**Crystals of three elements: shear modulus, bulk modulus, formation energy and volume per atom**

Here we list shear modulus, bulk modulus, formation energy and volume per atom for 12 crystals of three elements. The calculations used PET-OMat-S and were run in UPET.

| crystal | structure | shear modulus (GPa) | bulk modulus (GPa) | formation energy (eV/atom) | volume per atom (Å³) |
|---|---|---|---|---|---|
| Ta3Nb2C5 | Immm | 170.7 | 304.62 | -0.595 | 11.31 |
| FePt2Re | Pmmm | 113.9 | 241.48 | -0.102 | 14.51 |
| Al3Fe2Ni | P-3m1 | 111.2 | 171.00 | -0.460 | 11.77 |
| Nb4CN4 | I4/m | 109.2 | 221.46 | -0.804 | 11.81 |
| CoNi2Pt2 | R3m | 94.8 | 211.95 | -0.024 | 13.05 |
| NbAlCo2 | P4/mmm | 83.6 | 185.29 | -0.349 | 12.92 |
| Fe6CoPd | Amm2 | 71.4 | 171.49 | 0.027 | 12.25 |
| MnFeNi | Fmm2 | 67.5 | 101.77 | 0.025 | 11.31 |
| AlNi2Cu3 | Pm | 59.5 | 151.66 | -0.059 | 11.86 |
| Pd5Pt3Se8 | P1 | 26.3 | 103.60 | -0.320 | 20.41 |
| NbVTe5 | Amm2 | 13.8 | 38.01 | -0.055 | 35.00 |
| Cd6Te5S | Cm | 13.4 | 36.62 | -0.474 | 34.50 |

As a rule of thumb, a higher shear modulus comes with a higher bulk modulus in this table. Some crystals do not follow it. The trend does not hold for Al3Fe2Ni and CoNi2Pt2. Shear modulus: 111.2 GPa for Al3Fe2Ni, 94.8 GPa for CoNi2Pt2. Bulk modulus: 171.00 GPa for Al3Fe2Ni, 211.95 GPa for CoNi2Pt2. So Al3Fe2Ni has the higher shear modulus, but its bulk modulus is lower. The highest shear modulus belongs to Ta3Nb2C5 (170.7 GPa). The lowest shear modulus belongs to Cd6Te5S (13.4 GPa).